The following table holds results for 7 sheets that contain tellurium, namely their density of states near the Fermi level, layer spacing, work function and interlayer binding energy. These were computed with PBE+D3(BJ) in VASP 6.6.1.

| crystal | form | DOS within 0.2 eV of the Fermi level (states/eV per atom) | layer spacing (Å) | work function (eV) | binding energy of the two layers (J/m²) |
|---|---|---|---|---|---|
| Ce2TeI2 | parallel, I over Ce | 2.598 | 10.9644 | 3.794 | 0.261 |
| VTe2 | parallel, Te over a deeper Te | 0.673 | 6.5034 | 4.567 | 0.583 |
| TiTe2 | parallel, Te over Ti | 0.487 | 6.7696 | 4.791 | 0.507 |
| SiTe2 | parallel, Te over a deeper Te | 0.471 | 6.5959 | 4.725 | 0.395 |
| In2Te3 | parallel, Te over a deeper Te | 0.357 | 9.3970 | 5.189 | 0.501 |
| ZrTe2 | parallel, Te over Te | 0.321 | 7.3804 | 4.854 | 0.313 |
| HfTe2 | parallel, Te over a deeper Te | 0.273 | 6.6169 | 4.749 | 0.498 |

Of the crystals in the table, In2Te3 has the largest work function, at 5.189 eV, and Ce2TeI2 has the smallest, at 3.794 eV. In this table, a higher density of states near the Fermi level mostly goes along with a smaller work function. This does not hold for In2Te3 and HfTe2. Although In2Te3 has the higher density of states near the Fermi level of the two (0.357 states/eV per atom against 0.273 states/eV per atom), its work function is larger, at 5.189 eV against 4.749 eV.